The minimum optical phonon frequency and volume per atom shown below were not measured but calculated, with PBE in the unnamed code, for 9 crystals that contain gallium.

```json
[
  {"crystal": "Y2ScGaN4", "structure": "I4/mmm", "min. optical phonon at Γ (cm⁻¹)": -216.65, "volume per atom (Å³)": 13.080},
  {"crystal": "GaInTe2", "structure": "I222", "min. optical phonon at Γ (cm⁻¹)": -53.27, "volume per atom (Å³)": 31.244},
  {"crystal": "Al2Ga3SbAs4", "structure": "R3m", "min. optical phonon at Γ (cm⁻¹)": 39.30, "volume per atom (Å³)": 24.858},
  {"crystal": "Ga4SbAs2P", "structure": "Cm", "min. optical phonon at Γ (cm⁻¹)": 50.95, "volume per atom (Å³)": 24.462},
  {"crystal": "AlGaIn2S6", "structure": "R3", "min. optical phonon at Γ (cm⁻¹)": 68.42, "volume per atom (Å³)": 20.433},
  {"crystal": "ZnGaCu2", "structure": "P4/mmm", "min. optical phonon at Γ (cm⁻¹)": 90.64, "volume per atom (Å³)": 13.396},
  {"crystal": "AlGa3O6", "structure": "Cm", "min. optical phonon at Γ (cm⁻¹)": 111.59, "volume per atom (Å³)": 10.685},
  {"crystal": "YAlGa2N4", "structure": "Pm", "min. optical phonon at Γ (cm⁻¹)": 111.82, "volume per atom (Å³)": 13.001},
  {"crystal": "AlGa5N6", "structure": "Cm", "min. optical phonon at Γ (cm⁻¹)": 120.77, "volume per atom (Å³)": 11.570}
]
```

Of all the crystals listed, GaInTe2 has the largest volume per atom (31.244 Å³) and AlGa3O6 the smallest (10.685 Å³). The minimum optical phonon frequency and the volume per atom generally move in opposite directions here: where the minimum optical phonon frequency is higher, the volume per atom is usually smaller.

An exception can be found in Ga4SbAs2P and Y2ScGaN4. With 50.95 cm⁻¹, Ga4SbAs2P has a higher minimum optical phonon frequency than Y2ScGaN4 with -216.65 cm⁻¹, yet its volume per atom (24.462 Å³) is larger than the volume per atom of Y2ScGaN4 (13.080 Å³). Averaged over the 3 crystals that contain nitrogen, the volume per atom is 12.550 Å³. For all the other crystals, the average is 20.846 Å³.

Before moving on, check the sign of every phonon frequency in the table. A negative entry is the usual way of writing an imaginary frequency, and such a frequency means the structure is not stable in this form.